The table below lists the maximum zone-centre phonon frequency without LO shift, minimum direct gap and minimum optical phonon frequency of 10 crystals of three elements, all calculated with r2SCAN in the unnamed code.

| crystal | max. phonon at Γ, no LO shift (cm⁻¹) | minimum direct gap (eV) | min. optical phonon at Γ (cm⁻¹) |
|---|---|---|---|
| KCd4P3 (R-3m) | 270.1 | 0.34 | 41 |
| CdSnO3 (R-3) | 622.6 | 1.90 | 109 |
| LiBiO3 (R-3) | 562.9 | 1.95 | 91 |
| Sc4GaN5 (I4/mmm) | 723.9 | 0.55 | -85 |
| NaCuTe (P4/nmm) | 165.9 | 1.23 | -29 |
| Cd8Se3S5 (P3m1) | 291.5 | 1.12 | 18 |
| Zr4HfO10 (I4/m) | 667.8 | 4.19 | 114 |
| Ga3As2P (Imm2) | 359.4 | 1.38 | 84 |
| AlInP2 (Pmn2_1) | 429.0 | 1.91 | 59 |
| NbBO4 (I4_1/amd) | 986.0 | 3.13 | 150 |

As a general tendency, where the minimum optical phonon frequency is higher, the minimum direct gap is larger too. Compare KCd4P3 with NaCuTe: KCd4P3 has the higher minimum optical phonon frequency, 41 cm⁻¹ as against -29 cm⁻¹, and yet its minimum direct gap (0.34 eV) is smaller than that of NaCuTe (1.23 eV). Splitting the table, the mean minimum direct gap is 2.79 eV for the 4 crystals that contain oxygen and 1.09 eV for the remaining ones.

Where a phonon frequency is listed as negative, it is in fact imaginary. Such a mode indicates that this form of the structure is unstable.